Calculated band gaps for crystals that contain tellurium

For 7 crystals that contain tellurium, band gaps were computed at the HSE06@PBE level with GPAW, as listed below. The calculations used structures previously relaxed with PBEsol. The mean atomic mass is derived from the composition alone, not from the calculations.

```
crystal             mean atomic mass (u)  band gap (eV)
NaLiTe (Pnma)                         53            3.2
Mg6Te3Se2S (Pm)                       60            2.7
MgZn2Te2Se (I-4m2)                    82            2.3
Zn2TeSe (P3m1)                        84            1.4
K2TeI3Br3 (R3m)                       92            2.1
Zn2HgTe2Se (I-4m2)                   111            1.1
InTlTe2 (I4/mcm)                     144            0.6
```

Crystals with a larger band gap mostly have a lower mean atomic mass. Compare K2TeI3Br3 with Zn2TeSe: band gap 2.1 eV and 1.4 eV, mean atomic mass 92 u and 84 u. Here the larger band gap comes with the higher mean atomic mass. The band gap ranges from 0.6 eV for InTlTe2 to 3.2 eV for NaLiTe.